**The Debye temperature and mean nearest-neighbour distance of crystals of space group P-3m1**

Here we collect the Debye temperature and mean nearest-neighbour distance of 7 crystals of space group P-3m1. Every value was calculated with MACE-MPA-0, using MACE.

| crystal | elastic Debye temperature (K) | mean nearest-neighbour distance (Å) |
|---|---|---|
| LiMg2Ag3 | 223 | 2.83 |
| NiRu2 | 488 | 2.62 |
| NiRh2 | 464 | 2.59 |
| Th2ZrO6 | 440 | 2.31 |
| TiNbC2 | 649 | 2.24 |
| TiNbN2 | 739 | 2.16 |
| Li2ZrN2 | 763 | 2.14 |

Looking down the mean nearest-neighbour distance column, the largest value belongs to LiMg2Ag3 (2.83 Å) and the smallest to Li2ZrN2 (2.14 Å). A larger mean nearest-neighbour distance mostly goes with a lower Debye temperature in this table, although the trend is not strict. Not every crystal fits, though. NiRu2 has a larger mean nearest-neighbour distance than Th2ZrO6 (2.62 Å against 2.31 Å), yet a higher Debye temperature (488 K against 440 K).